### Gap between filled and empty levels and maximum atomic spin moment of point defects in crystals that contain oxygen

The table contains 8 point defects in crystals that contain oxygen. For each crystal it shows the gap between filled and empty levels and maximum atomic spin moment, calculated with DSH in VASP 6.6.1. The structures used here are not relaxed with the same method. They were relaxed earlier with r2SCAN.

```
crystal	crystal structure	defect	gap between filled and empty levels (eV)	max. spin moment of an atom (μB)
ZnO	wurtzite	Rh-doped, cell of 36 atoms	2.50	2.35
BaZrO3	cubic perovskite	P-doped, cell of 40 atoms	2.19	0.34
YGaO3	P6_3cm	Cd-doped, cell of 30 atoms	2.21	0.28
ZrSiO4	I4_1/a	B-doped, cell of 60 atoms	1.49	0.24
LaVO4	I4_1/amd	Ti-doped, cell of 36 atoms	0.00	0.24
TaInO4	P2/c	Zn-doped, cell of 24 atoms	0.00	0.18
LiO	P6_3/mmc	Mg-doped, cell of 32 atoms	1.41	0.14
K2TaNbO6	Cm	K vacancy (site 1 of 2), cell of 29 atoms	0.00	0.10
```

The largest maximum atomic spin moment in the table belongs to Rh-doped ZnO (2.35 μB), and the smallest to the K vacancy in K2TaNbO6 (0.10 μB). In general, the gap between filled and empty levels is larger where the maximum atomic spin moment is larger, although there are exceptions. The tendency does not hold for Ti-doped LaVO4 and Mg-doped LiO. For Ti-doped LaVO4, the maximum atomic spin moment is 0.24 μB and the gap between filled and empty levels is 0.00 eV. For Mg-doped LiO, they are 0.14 μB and 1.41 eV. So Ti-doped LaVO4 has the larger maximum atomic spin moment but the smaller gap between filled and empty levels.